Maximum atomic spin moment, lattice parameter a and formation energy of crystals of space group P-42_1m that contain oxygen

Table 1 gives calculated values of maximum atomic spin moment, lattice parameter a and formation energy for 10 crystals of space group P-42_1m that contain oxygen. The calculations used PBE+U and were run in VASP 6.6.1. Mean atomic masses are fixed by the composition. They do not depend on the calculations.

```json
[
  {"crystal": "V2Ag2HgO7", "mean atomic mass (u)": 53, "max. spin moment of an atom (μB)": 0.0, "a (Å)": 8.87, "formation energy (eV/atom)": -1.48},
  {"crystal": "Rb2CoAs2O7", "mean atomic mass (u)": 41, "max. spin moment of an atom (μB)": 2.7, "a (Å)": 8.41, "formation energy (eV/atom)": -1.88},
  {"crystal": "K2FeAs2O7", "mean atomic mass (u)": 33, "max. spin moment of an atom (μB)": 3.7, "a (Å)": 8.52, "formation energy (eV/atom)": -1.94},
  {"crystal": "Mg2CoGe2O7", "mean atomic mass (u)": 30, "max. spin moment of an atom (μB)": 2.7, "a (Å)": 7.82, "formation energy (eV/atom)": -2.14},
  {"crystal": "Sr2NiSn2O7", "mean atomic mass (u)": 49, "max. spin moment of an atom (μB)": 1.8, "a (Å)": 8.37, "formation energy (eV/atom)": -2.21},
  {"crystal": "Eu2CoSn2O7", "mean atomic mass (u)": 59, "max. spin moment of an atom (μB)": 6.7, "a (Å)": 8.49, "formation energy (eV/atom)": -2.25},
  {"crystal": "Ca2FeGe2O7", "mean atomic mass (u)": 33, "max. spin moment of an atom (μB)": 3.7, "a (Å)": 8.16, "formation energy (eV/atom)": -2.50},
  {"crystal": "Sr2FeGe2O7", "mean atomic mass (u)": 41, "max. spin moment of an atom (μB)": 3.7, "a (Å)": 8.37, "formation energy (eV/atom)": -2.54},
  {"crystal": "Ba2FeGe2O7", "mean atomic mass (u)": 49, "max. spin moment of an atom (μB)": 3.7, "a (Å)": 8.59, "formation energy (eV/atom)": -2.55},
  {"crystal": "Y2MnBe2O7", "mean atomic mass (u)": 30, "max. spin moment of an atom (μB)": 3.0, "a (Å)": 7.38, "formation energy (eV/atom)": -3.07}
]
```

The lattice parameter a ranges from 7.38 Å for Y2MnBe2O7 to 8.87 Å for V2Ag2HgO7. In most cases, a larger lattice parameter a goes with a higher mean atomic mass.

K2FeAs2O7 runs against this tendency when compared with Sr2NiSn2O7. Its lattice parameter a is larger, with 8.52 Å as opposed to 8.37 Å. Its mean atomic mass, however, is lower, with 33 u as opposed to 49 u. Another exception involves Ba2FeGe2O7 and Eu2CoSn2O7. Here Ba2FeGe2O7 has a larger lattice parameter a, 8.59 Å versus 8.49 Å. Its mean atomic mass of 49 u is still lower than the 59 u of Eu2CoSn2O7. K2FeAs2O7 and Eu2CoSn2O7 have nearly the same lattice parameter a, 8.52 Å and 8.49 Å. Their mean atomic masses differ clearly, at 33 u and 59 u.